## Computed elastic constant C11, bulk modulus and formation energy for a set of crystals that contain tungsten

This table collects the elastic constant C11, bulk modulus and formation energy of 9 crystals that contain tungsten. The values come from PET-OMAD-S calculations carried out in UPET 0.3.1.

| crystal | structure | C11 (GPa) | bulk modulus (GPa) | formation energy (eV/atom) |
|---|---|---|---|---|
| WMo5N6 | P-3m1 | 526 | 349.0 | −0.5858 |
| TiTaWC3 | I4mm | 518 | 298.8 | −0.5458 |
| ZrTa4WC6 | P3m1 | 500 | 299.3 | −0.6090 |
| TaNb2WC4 | R3m | 481 | 299.9 | −0.4420 |
| Zr3Hf3WN7 | I4mm | 429 | 260.7 | −1.6590 |
| Ta2PtW | P4/mmm | 352 | 248.7 | −0.2800 |
| Ta5W4Mo | P4/mmm | 310 | 229.2 | −0.0942 |
| V2WP3 | P-62c | 292 | 200.3 | −0.8276 |
| MgW2 | cubic Laves | 266 | 177.3 | 0.4965 |

A higher bulk modulus generally goes with a higher elastic constant C11. An exception is TaNb2WC4. With a higher bulk modulus than TiTaWC3 (299.9 GPa and 298.8 GPa), it has the lower elastic constant C11 (481 GPa and 518 GPa).

Averaged over the 3 crystals that contain carbon, the bulk modulus is 299.3 GPa. The remaining crystals average 244.2 GPa. No crystal in the table exceeds the bulk modulus of WMo5N6, which is 349.0 GPa. None falls below that of MgW2, which is 177.3 GPa.